## A look at mean nearest-neighbour distance and band gap across films that contain indium

We calculated mean nearest-neighbour distance and band gap for 8 films that contain indium with PBEsol, using VASP, and put the results in the table below.

| crystal | crystal structure | film | mean nearest-neighbour distance (Å) | band gap (eV) |
|---|---|---|---|---|
| In3Sb2As(010) | Imm2 | 13.5 Å | 2.70 | 0.32 |
| Al2InSb3(100) | I-4m2 | 6.7 Å | 2.70 | 0.00 |
| Sc9InCd2(111) | – | 8 Å, Cd at the surface | 3.09 | 0.00 |
| Ga5In3As2N10(11-20) | – | 8 Å, As at the surface | 1.94 | 1.19 |
| InAs(110) | zinc blende | 6.5 Å | 2.63 | 0.34 |
| GaInSbN(11-20) | P3m1 | 5.8 Å | 2.13 | 0.00 |
| AlIn2N3(010) | Imm2 | 20.3 Å | 1.97 | 0.56 |
| AlIn3N4(11-20) | P3m1 | 8.6 Å | 2.01 | 0.62 |

Of all the crystals listed, Sc9InCd2(111) comes out with the largest mean nearest-neighbour distance, 3.09 Å, while Ga5In3As2N10(11-20) has the smallest, 1.94 Å. Mean nearest-neighbour distance and band gap mostly pull in opposite directions in this table. In3Sb2As(010) and GaInSbN(11-20) don't follow the trend. The mean nearest-neighbour distance of In3Sb2As(010) is 2.70 Å, that of GaInSbN(11-20) 2.13 Å, yet In3Sb2As(010) has the larger band gap: 0.32 eV against 0.00 eV. Ga5In3As2N10(11-20) and AlIn2N3(010) show that matching mean nearest-neighbour distance doesn't mean matching band gap: 1.94 Å and 1.97 Å for mean nearest-neighbour distance, but 1.19 eV and 0.56 eV for band gap.